Density and volume per atom of crystals that contain silicon

For 12 crystals that contain silicon, the density and volume per atom are given in the following table. The values were obtained from calculations with PBEsol in CP2K 2026.2. No calculation is needed for the mean atomic mass, since it follows from the formula of each crystal.

```
crystal	structure	mean atomic mass (u)	density (g/cm³)	volume per atom (Å³)
ZrTaSi4	P2	64	6.940	15.3
PdIrSi2	Pmc2_1	89	10.220	14.4
TiNiSiGe	Pm	52	6.053	14.2
Si3Ge	Cmcm	39	3.094	21.0
Si6GeSn	Amm2	45	3.337	22.4
Hf2WSiO8	P2	58	9.118	10.6
Ca2Si	antifluorite	36	2.000	30.0
NiPtIr2Si4	Pm	94	11.204	13.9
RhSi	P2_1/c	65	8.265	13.2
RuSiGe	half-Heusler	67	6.883	16.2
Si3Sn	Cmcm	51	3.562	23.7
RuSi2	fluorite	52	5.785	15.0
```

For Ca2Si, the volume per atom is largest in the table, at 30.0 Å³. For Hf2WSiO8, it is smallest, at 10.6 Å³. When the crystals are compared in pairs, the one with the higher density usually has the smaller volume per atom. Not all crystals follow the trend, as ZrTaSi4 and TiNiSiGe show. The density is higher for ZrTaSi4 (6.940 g/cm³ versus 6.053 g/cm³), but the volume per atom of ZrTaSi4, 15.3 Å³, is larger than that of TiNiSiGe, 14.2 Å³. A larger volume per atom is found for ZrTaSi4 than for TiNiSiGe, and still ZrTaSi4 has the higher density. The heavier atoms account for this: an average of 64 u in ZrTaSi4, against 52 u in TiNiSiGe.